The densities of states near the Fermi level in the following table are calculated values. They were obtained with LDA in FLEUR MaX-R8.1 for 18 crystals of two elements. Before these calculations, the structures had been relaxed with another method, r2SCAN. The mean atomic mass in the table is not a result of the calculations. It follows directly from the chemical formula.

| crystal | mean atomic mass (u) | DOS within 0.2 eV of the Fermi level (states/eV per atom) |
|---|---|---|
| Si2C (I4_1/amd) | 22.73 | 0.203 |
| CoSi (Pnma) | 43.51 | 0.562 |
| V3Si (Pm-3n) | 45.23 | 1.559 |
| NbN (wurtzite) | 53.46 | 0.295 |
| InN (rock salt) | 64.41 | 0.036 |
| HfAl3 (Cu3Au type) | 64.86 | 0.447 |
| WP2 (Cmc2_1) | 81.93 | 0.181 |
| Nb3Sb (Pm-3n) | 100.12 | 0.608 |
| TaSi (Pnma) | 104.52 | 0.540 |
| Pd3Ru (Cu3Au type) | 105.08 | 1.588 |
| WSe3 (ReO3 type) | 105.19 | 0.706 |
| TaP (WC type) | 105.96 | 0.164 |
| InAg2 (P6_3/mmc) | 110.19 | 0.247 |
| CoW (CsCl type) | 121.39 | 2.018 |
| GePb (P-3m1) | 139.91 | 0.183 |
| AuSn (P4/mmm) | 157.84 | 0.449 |
| ScTa5 (P-62m) | 158.28 | 1.256 |
| SnPb (P-6m2) | 162.95 | 0.225 |

The highest density of states near the Fermi level in the table belongs to CoW and the lowest density of states near the Fermi level to InN. In this table, the mean atomic mass and the density of states near the Fermi level show no clear relation. The mean atomic mass is practically the same for Pd3Ru (105.08 u) and for WSe3 (105.19 u). Even so, the density of states near the Fermi level of Pd3Ru is 1.588 states/eV per atom and that of WSe3 is 0.706 states/eV per atom.